Below are 9 crystals with the rock-salt structure with their effective electron mass, band gap and effective hole mass. All values are calculated, with AM05 in Elk 10.4.9. For the structures I relied on a prior relaxation with PBEsol.

<table>
<tr><th>crystal</th><th>electron mass (mₑ)</th><th>band gap (eV)</th><th>hole mass (mₑ)</th></tr>
<tr><td>KH</td><td>0.5</td><td>3.37</td><td>1.11</td></tr>
<tr><td>NaCl</td><td>0.4</td><td>5.18</td><td>1.29</td></tr>
<tr><td>CaSe</td><td>0.4</td><td>1.92</td><td>0.39</td></tr>
<tr><td>TlCl</td><td>0.3</td><td>2.22</td><td>0.42</td></tr>
<tr><td>SrSe</td><td>0.4</td><td>2.12</td><td>0.42</td></tr>
<tr><td>TlI</td><td>0.3</td><td>1.89</td><td>0.31</td></tr>
<tr><td>TlBr</td><td>0.3</td><td>1.95</td><td>0.36</td></tr>
<tr><td>RbH</td><td>0.5</td><td>2.84</td><td>0.84</td></tr>
<tr><td>MgSe</td><td>0.3</td><td>1.82</td><td>0.35</td></tr>
</table>

- Of the crystals listed, NaCl has the largest band gap (5.18 eV) and MgSe the smallest band gap (1.82 eV).
- Where the band gap is larger, the effective hole mass tends to be larger too.
- The tendency does not hold for TlI and MgSe. The band gap of TlI is larger (1.89 eV against 1.82 eV), but its effective hole mass (0.31 mₑ) is smaller than that of MgSe (0.35 mₑ).